# Volume per atom and density of crystals of two elements

We use the unnamed code with PBE to calculate the volume per atom and density of 13 crystals of two elements. The table shows the results.

| crystal | structure | volume per atom (Å³) | density (g/cm³) |
|---|---|---|---|
| AlN2 | Pnnm | 8.6 | 3.53 |
| BiH4 | F-43m | 9.0 | 7.89 |
| Si2F | R-3m | 12.9 | 3.23 |
| Ti8H | Fm-3m | 15.6 | 4.54 |
| Hf4N | P2/m | 18.7 | 12.96 |
| MoSe3 | Cu3Au type | 19.4 | 7.11 |
| Cu3Sn2 | P-3m1 | 19.7 | 7.22 |
| GaAs2 | R-3m | 21.0 | 5.79 |
| Ga2As3 | P3m1 | 23.4 | 5.17 |
| GaIn | P4/mmm | 23.4 | 6.54 |
| Ge2Cl | antifluorite | 24.1 | 4.14 |
| Ga2Si | Pn-3m | 26.4 | 3.51 |
| Ba2Sc | I4/mmm | 45.2 | 3.92 |

Sorting the crystals by density does not bring the volume per atom into any clear order. A crystal's density equals its mean atomic mass over its volume per atom. The factor 1.6605 converts u per Å³ into g/cm³.